A data brief on crystals of space group P4/mmm: density, mean nearest-neighbour distance and Young's modulus

This brief collects calculated values of density, mean nearest-neighbour distance and Young's modulus for 15 crystals of space group P4/mmm. All calculations were done with SevenNet-0 in SevenNet.

| crystal | density (g/cm³) | mean nearest-neighbour distance (Å) | Young's modulus (GPa) |
|---|---|---|---|
| In2TeSe | 6.29 | 3.0644 | 33.17 |
| Y2PS | 4.54 | 2.7984 | 105.33 |
| Ta4CoNi | 13.47 | 2.5569 | 57.91 |
| Al4CuRu | 4.45 | 2.5384 | 59.29 |
| Al4Ni3Cu | 5.81 | 2.5055 | 91.59 |
| Fe2CoPd | 9.02 | 2.5019 | 120.69 |
| Y3InPN3 | 5.61 | 2.4966 | 165.15 |
| NiRuSi4 | 5.28 | 2.3926 | 39.27 |
| Ba3ZrSn2O9 | 6.56 | 2.2689 | 210.19 |
| Ba2TaSbO6 | 7.27 | 2.2460 | 141.44 |
| BaNb2PbO6 | 7.39 | 2.2343 | 171.76 |
| SrCaNb2O6 | 5.05 | 2.1941 | 167.63 |
| Ba2ScTaO6 | 6.86 | 2.1916 | 216.15 |
| BaAl2SnO6 | 6.00 | 2.0430 | 82.88 |
| CaFeCO2 | 4.22 | 2.0249 | 183.43 |

In most cases, a crystal whose Young's modulus is higher has a smaller mean nearest-neighbour distance. For Y2PS and NiRuSi4, the relation is reversed. The Young's modulus of Y2PS is higher (105.33 GPa against 39.27 GPa), but its mean nearest-neighbour distance is larger (2.7984 Å against 2.3926 Å). Of all entries, In2TeSe shows the lowest Young's modulus, 33.17 GPa, while Ba2ScTaO6 shows the highest, 216.15 GPa. Taking only the 7 crystals that contain oxygen, the Young's modulus averages 167.64 GPa. The remaining crystals average 84.05 GPa.

Calculations of this kind do not show whether all of these crystals can be made, and some of them exist only on paper.